We calculate the band gaps of 8 crystals of three elements with revPBE, using Quantum ESPRESSO, and collect the results in the table below. All structures come from a prior relaxation with PBEsol. The mean atomic mass needs no calculation, since the formula fixes it.

```
crystal	band gap (eV)	mean atomic mass (u)
MnFeNi2 (Pmmm)	0.0	57.0
ZrTiSe4 (I-4m2)	0.0	75.8
HfWN2 (P-6m2)	0.0	97.6
NbAgS3 (R3c)	0.3	59.4
Sc3Al2N5 (I4/mmm)	0.3	25.9
HfTiO4 (P4/nbm)	3.1	48.4
LiPN2 (I-42d)	3.9	16.5
HfSi2O6 (C2)	5.4	36.7
```

As a rule, where the mean atomic mass is higher, the band gap is smaller. Compare HfTiO4 with Sc3Al2N5: HfTiO4 has the higher mean atomic mass, 48.4 u against 25.9 u, while its band gap of 3.1 eV is larger than the 0.3 eV of Sc3Al2N5. A mean band gap of 2.8 eV holds for the 3 crystals that contain hafnium, against 0.9 eV for the remaining ones.